# Crystals that contain silicon and their band gaps

The table lists 9 crystals that contain silicon together with their band gaps, as calculated with AM05 in ABINIT. The crystal structures were relaxed beforehand with LDA. We did not calculate the mean atomic mass. It is simply worked out from the formula.

```
crystal    structure  mean atomic mass (u)  band gap (eV)
SiGe        wurtzite                    50           0.40
SiGe       NiAs type                    50           0.00
SiGe            R-3m                    50           0.38
SiGe     zinc blende                    50           0.51
HfSi2O6         C222                    37           5.21
SnSiO4          Cmmm                    35           2.34
SiGeO4          Cmmm                    27           3.34
TiSiO4          Cmmm                    23           1.11
SiO2        P4_32_12                    20           5.85
```

Of the crystals in the table, SiO2 has the largest band gap, at 5.85 eV, and SiGe (NiAs type) the smallest, at 0.00 eV. As a rough rule here, the higher the mean atomic mass, the smaller the band gap. Compare HfSi2O6 with TiSiO4. The mean atomic mass is higher for HfSi2O6 (37 u against 23 u), but the band gap of HfSi2O6 is larger (5.21 eV against 1.11 eV). The 5 crystals that contain oxygen have a mean band gap of 3.57 eV, compared with 0.32 eV for the rest. Band gaps from AM05 usually fall short of the measured values.